# Crystals of space group P3m1 that contain carbon: Fermi velocity and lattice parameter a

The table below has 7 crystals of space group P3m1 that contain carbon in it. The columns are Fermi velocity and lattice parameter a. None of it is measured. It all comes from PBEsol runs in VASP.

```json
[
  {"crystal": "VFeC", "mean Fermi velocity (×10⁵ m/s)": 2.21, "a (Å)": 2.86},
  {"crystal": "TiWCN", "mean Fermi velocity (×10⁵ m/s)": 2.35, "a (Å)": 2.89},
  {"crystal": "TiTaC", "mean Fermi velocity (×10⁵ m/s)": 2.70, "a (Å)": 3.05},
  {"crystal": "TaWC", "mean Fermi velocity (×10⁵ m/s)": 6.73, "a (Å)": 3.07},
  {"crystal": "ZrTaC", "mean Fermi velocity (×10⁵ m/s)": 2.89, "a (Å)": 3.17},
  {"crystal": "NbVBC", "mean Fermi velocity (×10⁵ m/s)": 5.31, "a (Å)": 3.23},
  {"crystal": "NbAlC2", "mean Fermi velocity (×10⁵ m/s)": 4.00, "a (Å)": 3.52}
]
```

Put the lattice parameter a next to the Fermi velocity. Mostly, when one goes up, so does the other. The trend isn't perfect. Compare NbAlC2 with TaWC. Lattice parameter a: 3.52 Å and 3.07 Å. Fermi velocity: 4.00 ×10⁵ m/s and 6.73 ×10⁵ m/s. So NbAlC2 has the larger lattice parameter a, but its Fermi velocity is lower.